Calculated defect formation energy, maximum shift of a host atom and outward shift of the neighbours for point defects in crystals that contain gold

The table lists the defect formation energy, maximum shift of a host atom and outward shift of the neighbours of 9 point defects in crystals that contain gold, calculated with PET-OMat-S in UPET.

| crystal | crystal structure | defect | defect formation energy (eV) | max. shift of a host atom (Å) | mean outward shift of neighbours (Å) |
|---|---|---|---|---|---|
| Au5Sb | R32 | Au vacancy (next to 10 Au and 2 Sb), cell of 23 atoms | 0.225 | 0.12 | -0.1 |
| Fe6AuPt | P4/mmm | Au-on-Fe antisite (next to 8 Fe and 4 Pt), cell of 32 atoms | 0.253 | 0.13 | 0.1 |
| AuSn | Cmcm | Au-on-Sn antisite, −1.5% biaxial strain in the (11-20) plane, cell of 32 atoms | 0.723 | 0.13 | 0.0 |
| Au2Bi | cubic Laves | Au-on-Bi antisite, cell of 24 atoms | 0.805 | 0.06 | 0.0 |
| CuAuSn2 | P-6m2 | Cu-on-Sn antisite (next to 3 Au and 3 Cu), cell of 32 atoms | 0.930 | 0.11 | -0.1 |
| Li2AuP | P6_3/mmc | Au-on-P antisite, +1.2% biaxial strain in the (0001) plane, cell of 72 atoms | 1.204 | 0.37 | 0.1 |
| CoAuAs2 | P-3m1 | Au-on-Co antisite, cell of 36 atoms | 1.380 | 0.20 | 0.2 |
| Na4CuAuP2 | C2/m | Au-on-P antisite, cell of 32 atoms | 1.592 | 0.24 | 0.1 |
| Au2BrCl | I4_1md | Au-on-Cl antisite, −2.4% biaxial strain in the (001) plane, cell of 32 atoms | 2.037 | 1.00 | -0.2 |

Across the table, the Au-on-Cl antisite in Au2BrCl is at the top end of the maximum shift of a host atom range with 1.00 Å, and the Au-on-Bi antisite in Au2Bi is at the bottom end with 0.06 Å. There is a positive tendency: where the maximum shift of a host atom is larger, the defect formation energy is usually higher. One exception is the Au-on-Fe antisite in Fe6AuPt compared with the Cu-on-Sn antisite in CuAuSn2. Its maximum shift of a host atom of 0.13 Å exceeds the 0.11 Å of the Cu-on-Sn antisite in CuAuSn2, while its defect formation energy of 0.253 eV is lower than the 0.930 eV of the Cu-on-Sn antisite in CuAuSn2. All defects are neutral. Their energies refer to atoms exchanged with the pure elements.